**Computed maximum gap near the Fermi level and substitution energy across selenium-doped crystals**

This entry collects 13 selenium-doped crystals. For each one, the maximum gap near the Fermi level and substitution energy were calculated with PBEsol, and the runs were done in Quantum ESPRESSO.

```
crystal,crystal structure,defect,max. gap near the Fermi level (eV),substitution energy (eV)
GaAlSb2,P-4m2,"Se-doped, cell of 32 atoms",0.247,-0.41
Pb2TeS,R-3m,"Se-doped, cell of 28 atoms",0.389,0.03
Cu4BrCl3,P3m1,"Se-doped, cell of 32 atoms",0.503,0.65
Sc2S3,C2/m,"Se-doped, cell of 30 atoms",0.726,0.48
GaAlP2,R3m,"Se-doped, +4.5% biaxial strain in the (0001) plane, cell of 28 atoms",0.780,0.30
Al6SbAsP4,Cm,"Se-doped, cell of 36 atoms",0.929,0.58
NaAgCl2,P4/mmm,"Se-doped, cell of 32 atoms",1.196,1.75
RbYSO,Pmm2,"Se-doped, cell of 32 atoms",1.293,0.39
Al2AsP,R3m,"Se-doped, +1.5% biaxial strain in the (0001) plane, cell of 28 atoms",1.317,0.24
SiS2,–,"Se-doped, sheet, cell of 36 atoms",1.472,0.45
Rb4HCl3,P4/mmm,"Se-doped, cell of 32 atoms",3.175,3.37
KI,Immm,"Se-doped, −2.25% biaxial strain in the (110) plane, cell of 32 atoms",3.181,2.71
Ba2BrClF2,P4mm,"Se-doped, cell of 24 atoms",3.512,3.36
```

The largest maximum gap near the Fermi level in the table belongs to Se-doped Ba2BrClF2, at 3.512 eV. At the other end, Se-doped GaAlSb2 has the smallest maximum gap near the Fermi level, at 0.247 eV. Crystals with a larger maximum gap near the Fermi level tend to have a higher substitution energy as well, though the trend has exceptions.

Se-doped Al2AsP runs against this trend. Its maximum gap near the Fermi level is larger than that of Se-doped Cu4BrCl3 (1.317 eV against 0.503 eV), yet its substitution energy is lower (0.24 eV against 0.65 eV). A further case is Se-doped SiS2 compared with Se-doped NaAgCl2: Se-doped SiS2 has a larger maximum gap near the Fermi level, 1.472 eV against 1.196 eV, but a substitution energy that is lower, 0.45 eV against 1.75 eV.